### Effective electron mass and volume per atom of crystals that contain sodium

Here we collect 9 crystals that contain sodium. For each, the effective electron mass and volume per atom were calculated with PBE+D3(BJ), using SIESTA 5.4.2.

| crystal | electron mass (mₑ) | volume per atom (Å³) |
|---|---|---|
| Na2CuF4 (P2_1/c) | 4.133 | 12.376 |
| NaPF4 (Cmcm) | 1.481 | 15.239 |
| NaAgO (I4/mmm) | 0.522 | 17.171 |
| NaCl (rock salt) | 0.397 | 21.916 |
| K3Ba2NaSn2O8 (P1) | 0.361 | 17.073 |
| KBaNaSnO4 (P-1) | 0.342 | 16.659 |
| NaLi3Br4 (Pm-3m) | 0.330 | 21.461 |
| Na2Te (antifluorite) | 0.224 | 30.935 |
| Na2Cd3Te4 (P-43m) | 0.110 | 33.035 |

Crystals with a larger volume per atom mostly have a smaller effective electron mass, although this is a tendency rather than a strict rule. An exception appears with NaAgO and KBaNaSnO4. The effective electron mass of NaAgO is larger (0.522 mₑ, against 0.342 mₑ for KBaNaSnO4), even though NaAgO has the larger volume per atom (17.171 Å³, against 16.659 Å³).